In MACE 0.3.16, we ran MACE-MPA-0 calculations on 13 point defects in crystals that contain selenium. The table holds the resulting outward shift of the neighbours and maximum shift of a host atom.

\begin{tabular}{lrrrr}
\hline
crystal & crystal structure & defect & mean outward shift of neighbours (Å) & max. shift of a host atom (Å) \\
\hline
GaSe & – & Ga vacancy, sheet, cell of 31 atoms & -0.3 & 0.817 \\
FeSe2 & Pnnm & Fe vacancy, cell of 23 atoms & 0.0 & 0.070 \\
BiSbSe3 & – & Bi-on-Se antisite (next to 3 Bi), sheet, cell of 35 atoms & -0.1 & 0.080 \\
Y2Se3 & – & Se vacancy (6-fold site), sheet, cell of 34 atoms & 0.1 & 0.134 \\
PtSn2Se3S3 & – & Se vacancy (site 1 of 3), sheet, cell of 26 atoms & 0.2 & 0.245 \\
Bi2Se & P-3m1 & Bi vacancy (site 2 of 4), cell of 35 atoms & 0.3 & 0.899 \\
B6SeC3S2 & – & B-on-C antisite, sheet, cell of 36 atoms & 0.1 & 0.196 \\
MgZn4SeS4 & R3m & Zn vacancy (site 1 of 4), cell of 29 atoms & -0.1 & 0.179 \\
MgZnSe2 & P3m1 & Mg vacancy, cell of 35 atoms & -0.2 & 0.185 \\
Cd5HgSe4S2 & P3m1 & S vacancy (next to 4 Cd), cell of 35 atoms & 0.0 & 0.807 \\
Sn4Te2SeS & P2/m & S-on-Te antisite (site 1 of 2), −1.5\% biaxial strain in the (001) plane, cell of 32 atoms & -0.2 & 0.159 \\
GeSe2 & I-42d & Se vacancy, cell of 23 atoms & -0.5 & 0.551 \\
Be3CdHgSe5 & Imm2 & Se-on-Hg antisite, cell of 50 atoms & 0.1 & 0.295 \\
\hline
\end{tabular}

The maximum shift of a host atom and the outward shift of the neighbours vary here without any evident relation to each other. Of all crystals in the table, the Bi vacancy in Bi2Se has the largest maximum shift of a host atom (0.899 Å), and the Fe vacancy in FeSe2 has the smallest maximum shift of a host atom (0.070 Å).